### The volume per atom, band gap and density of crystals that contain selenium as calculated

This table holds calculated volume per atom, band gap and density for 8 crystals that contain selenium. I ran the calculations in VASP 6.6.1 at the LDA level. The column with the mean atomic mass is taken from the formula, not from the calculations.

| crystal | volume per atom (Å³) | mean atomic mass (u) | band gap (eV) | density (g/cm³) |
|---|---|---|---|---|
| WSe2 (Pmn2_1) | 20.13 | 113.9 | 0.00 | 9.40 |
| TaNbW2Se8 (P-6m2) | 20.22 | 106.1 | 0.00 | 8.71 |
| ZrHfAs3Se (P4mm) | 18.44 | 95.6 | 0.00 | 8.61 |
| TiSe (NiAs type) | 16.15 | 63.4 | 0.00 | 6.52 |
| Sn3Se2S4 (P-3m1) | 22.69 | 71.4 | 0.44 | 5.22 |
| WMoSe4 (P-3m1) | 19.56 | 99.3 | 0.74 | 8.43 |
| Zn4PbSe5 (Imm2) | 24.10 | 86.4 | 0.98 | 5.95 |
| RbLaSe2 (R-3m) | 31.90 | 95.6 | 2.05 | 4.98 |

Where the density is higher, the band gap tends to be smaller. One deviation concerns WMoSe4 and TiSe: with 8.43 g/cm³ against 6.52 g/cm³, WMoSe4 has the higher density, yet its band gap, 0.74 eV, is larger than the 0.00 eV of TiSe. Band gaps calculated with LDA are usually smaller than measured ones. LDA usually gives volumes slightly smaller than measured, and so densities slightly too high.